The table lists shear modulus, density and elastic constant C13 for 13 crystals that contain phosphorus. All values were calculated with PET-OMAD-S in UPET.

```
crystal     structure  shear modulus (GPa)  density (g/cm³)  C13 (GPa)
TiCdP2            R3m                 14.9            4.224       2.30
TaNbP2           R-3m                 55.2            8.793     168.78
Sc2Cd2P2C       P-6m2                 40.7            4.920      45.30
CaRu2P2        I4/mmm                 80.6            6.466      62.82
AlIn2AsP2        P3m1                 30.6            4.439      37.25
NbVPC             R3m                 93.4            6.330     173.55
Al5SbAs2P2        R3m                 34.1            3.389      38.01
BaCaPd4P4      I4/mmm                 45.2            6.860      64.02
Na3PSe4       P-42_1c                 10.4            3.647      14.92
ZnSnAsP           R3m                 28.0            5.098      34.48
SrAgP        P6_3/mmc                 39.2            5.570      27.84
Li2PbPN        P4/mmm                 31.1            5.808      26.90
Nb6WP5C2         P3m1                120.7            7.760     152.04
```

Of all entries, Nb6WP5C2 has the highest shear modulus (120.7 GPa). Na3PSe4 has the lowest (10.4 GPa). The shear modulus and the elastic constant C13 tend to rise together. The tendency does not hold for SrAgP and AlIn2AsP2. SrAgP has a higher shear modulus (39.2 GPa vs. 30.6 GPa). Its elastic constant C13 is nonetheless lower (27.84 GPa vs. 37.25 GPa). The mean shear modulus is 89.8 GPa among the 3 crystals that contain niobium. It is 35.5 GPa among the others.